**Values of lattice parameter a, density and band gap for crystals of space group I-42m that contain sulfur**

Listed below are 9 crystals of space group I-42m that contain sulfur with their lattice parameter a, density and band gap. All values were computed with r2SCAN+D3(BJ) using VASP.

```
crystal   a (Å)  density (g/cm³)  band gap (eV)
CsAg2PS4  6.705            4.425           1.65
KAg2PS4   6.609            3.913           1.58
ZnGa2S4   5.160            3.885           2.56
RbAg2PS4  6.640            4.215           1.62
NaAg2PS4  6.108            3.787           2.12
Cu2WS4    5.395            4.984           1.62
SiGe3S8   4.867            3.196           1.49
LiAg2PS4  5.544            3.830           2.09
Si3GeS8   4.785            2.716           1.62
```

Crystals with a larger lattice parameter a tend to have a higher density. A deviation: KAg2PS4 has lattice parameter a 6.609 Å and density 3.913 g/cm³, while Cu2WS4 has lattice parameter a 5.395 Å and density 4.984 g/cm³. Although the lattice parameter a of KAg2PS4 is larger, its density is lower. Of the crystals listed, CsAg2PS4 has the largest lattice parameter a (6.705 Å) and Si3GeS8 the smallest (4.785 Å).